## Results for crystals of space group Cm (formation energy, density and mean nearest-neighbour distance)

I calculated the formation energy, density and mean nearest-neighbour distance of 17 crystals of space group Cm with PBEsol, using Quantum ESPRESSO, and the values are collected in the table below. The mean atomic mass is not something I calculated. It follows directly from the formula.

```json
[
  {"crystal": "Li7AgO4", "formation energy (eV/atom)": -1.5691, "mean atomic mass (u)": 18.4, "density (g/cm³)": 3.33, "mean nearest-neighbour distance (Å)": 1.95},
  {"crystal": "V2W2BC3", "formation energy (eV/atom)": -0.0028, "mean atomic mass (u)": 64.6, "density (g/cm³)": 11.45, "mean nearest-neighbour distance (Å)": 1.99},
  {"crystal": "NaLaZr2O6", "formation energy (eV/atom)": -3.2206, "mean atomic mass (u)": 44.0, "density (g/cm³)": 5.28, "mean nearest-neighbour distance (Å)": 2.12},
  {"crystal": "InTlN2", "formation energy (eV/atom)": 0.3902, "mean atomic mass (u)": 86.8, "density (g/cm³)": 8.81, "mean nearest-neighbour distance (Å)": 2.17},
  {"crystal": "Ta2NbW3C6", "formation energy (eV/atom)": -0.2256, "mean atomic mass (u)": 89.9, "density (g/cm³)": 13.85, "mean nearest-neighbour distance (Å)": 2.20},
  {"crystal": "Ta2Nb3CN4", "formation energy (eV/atom)": -1.1592, "mean atomic mass (u)": 70.9, "density (g/cm³)": 10.96, "mean nearest-neighbour distance (Å)": 2.20},
  {"crystal": "Cu6SeS5", "formation energy (eV/atom)": -0.2230, "mean atomic mass (u)": 51.7, "density (g/cm³)": 5.17, "mean nearest-neighbour distance (Å)": 2.20},
  {"crystal": "Zr2HfMoN4", "formation energy (eV/atom)": -1.3128, "mean atomic mass (u)": 64.1, "density (g/cm³)": 9.29, "mean nearest-neighbour distance (Å)": 2.23},
  {"crystal": "Zr4HfNbN6", "formation energy (eV/atom)": -1.8458, "mean atomic mass (u)": 60.0, "density (g/cm³)": 8.68, "mean nearest-neighbour distance (Å)": 2.24},
  {"crystal": "Al4AsP3", "formation energy (eV/atom)": -0.5377, "mean atomic mass (u)": 34.5, "density (g/cm³)": 2.72, "mean nearest-neighbour distance (Å)": 2.38},
  {"crystal": "Zr2Hf4P5C", "formation energy (eV/atom)": -1.2658, "mean atomic mass (u)": 88.6, "density (g/cm³)": 8.80, "mean nearest-neighbour distance (Å)": 2.47},
  {"crystal": "Ga2In4SbAs2P3", "formation energy (eV/atom)": -0.1851, "mean atomic mass (u)": 80.3, "density (g/cm³)": 5.17, "mean nearest-neighbour distance (Å)": 2.50},
  {"crystal": "AlGa3Sb2As2", "formation energy (eV/atom)": -0.2053, "mean atomic mass (u)": 78.7, "density (g/cm³)": 5.10, "mean nearest-neighbour distance (Å)": 2.50},
  {"crystal": "AlGaIn2Sb4", "formation energy (eV/atom)": -0.0793, "mean atomic mass (u)": 101.7, "density (g/cm³)": 5.34, "mean nearest-neighbour distance (Å)": 2.69},
  {"crystal": "Zn3CdHg4Te8", "formation energy (eV/atom)": -0.2282, "mean atomic mass (u)": 133.2, "density (g/cm³)": 6.89, "mean nearest-neighbour distance (Å)": 2.73},
  {"crystal": "Ba4Y2ScInSe10", "formation energy (eV/atom)": -1.7861, "mean atomic mass (u)": 93.1, "density (g/cm³)": 5.43, "mean nearest-neighbour distance (Å)": 2.81},
  {"crystal": "Ge2Sb2Te5", "formation energy (eV/atom)": -0.0565, "mean atomic mass (u)": 114.1, "density (g/cm³)": 6.35, "mean nearest-neighbour distance (Å)": 2.85}
]
```

- The mean nearest-neighbour distance ranges from 1.95 Å for Li7AgO4 up to 2.85 Å for Ge2Sb2Te5.
- There is a loose tendency for crystals with a higher mean atomic mass to have a larger mean nearest-neighbour distance too.
- One case that goes against this is InTlN2 and Al4AsP3: InTlN2 has the higher mean atomic mass of the two (86.8 u against 34.5 u), yet its mean nearest-neighbour distance of 2.17 Å is smaller than the 2.38 Å of Al4AsP3.